### Results for crystals that contain silicon, formation energy, shear modulus, elastic constant C13 and volume per atom

The table below lists the formation energy, shear modulus, elastic constant C13 and volume per atom of 12 crystals that contain silicon, all calculated with PBE in the unnamed code.

```json
[
  {"crystal": "Li2CdSiS4", "structure": "I-4", "formation energy (eV/atom)": -0.991, "shear modulus (GPa)": 18.37, "C13 (GPa)": 34.40, "volume per atom (Å³)": 21.26},
  {"crystal": "ZnHgSiS4", "structure": "I-4", "formation energy (eV/atom)": -0.556, "shear modulus (GPa)": 19.63, "C13 (GPa)": 32.98, "volume per atom (Å³)": 23.39},
  {"crystal": "Mg4SiSn3P8", "structure": "P3m1", "formation energy (eV/atom)": -0.261, "shear modulus (GPa)": 21.70, "C13 (GPa)": 28.77, "volume per atom (Å³)": 24.66},
  {"crystal": "SrAl2GaSi", "structure": "P-3m1", "formation energy (eV/atom)": -0.231, "shear modulus (GPa)": 25.63, "C13 (GPa)": 26.01, "volume per atom (Å³)": 23.54},
  {"crystal": "Zr3Si3N8", "structure": "P-6", "formation energy (eV/atom)": -1.054, "shear modulus (GPa)": 37.31, "C13 (GPa)": 81.51, "volume per atom (Å³)": 13.86},
  {"crystal": "ZnSiAs2", "structure": "I-42d", "formation energy (eV/atom)": -0.197, "shear modulus (GPa)": 42.41, "C13 (GPa)": 48.26, "volume per atom (Å³)": 22.19},
  {"crystal": "Si9Sn", "structure": "I-4m2", "formation energy (eV/atom)": 0.062, "shear modulus (GPa)": 55.24, "C13 (GPa)": 52.23, "volume per atom (Å³)": 21.78},
  {"crystal": "Zn4SiGeSn2O12", "structure": "R3", "formation energy (eV/atom)": -1.596, "shear modulus (GPa)": 87.75, "C13 (GPa)": 113.18, "volume per atom (Å³)": 10.49},
  {"crystal": "ZnSiN2", "structure": "P3m1", "formation energy (eV/atom)": -0.431, "shear modulus (GPa)": 91.84, "C13 (GPa)": 76.71, "volume per atom (Å³)": 10.75},
  {"crystal": "HfTiSi2O8", "structure": "I-4m2", "formation energy (eV/atom)": -2.935, "shear modulus (GPa)": 101.72, "C13 (GPa)": 149.83, "volume per atom (Å³)": 10.54},
  {"crystal": "WSi2", "structure": "P6_422", "formation energy (eV/atom)": -0.271, "shear modulus (GPa)": 148.23, "C13 (GPa)": 142.34, "volume per atom (Å³)": 13.62},
  {"crystal": "VSi2", "structure": "P6_422", "formation energy (eV/atom)": -0.486, "shear modulus (GPa)": 148.42, "C13 (GPa)": 74.52, "volume per atom (Å³)": 12.77}
]
```

Looking at the shear modulus, the extremes are VSi2 at 148.42 GPa and Li2CdSiS4 at 18.37 GPa. There is a general tendency for the elastic constant C13 to be higher where the shear modulus is higher, with some exceptions. One pair that goes against the trend is SrAl2GaSi and Li2CdSiS4. The shear modulus is 25.63 GPa for SrAl2GaSi and 18.37 GPa for Li2CdSiS4, while the elastic constant C13 is 26.01 GPa and 34.40 GPa, so the elastic constant C13 of SrAl2GaSi is lower despite its higher shear modulus. WSi2 and VSi2 are close in shear modulus (148.23 GPa compared with 148.42 GPa) while their elastic constant C13 values, 142.34 GPa and 74.52 GPa, are well apart.

As is usual for PBE, the volumes are likely slightly too large and the densities therefore slightly too low.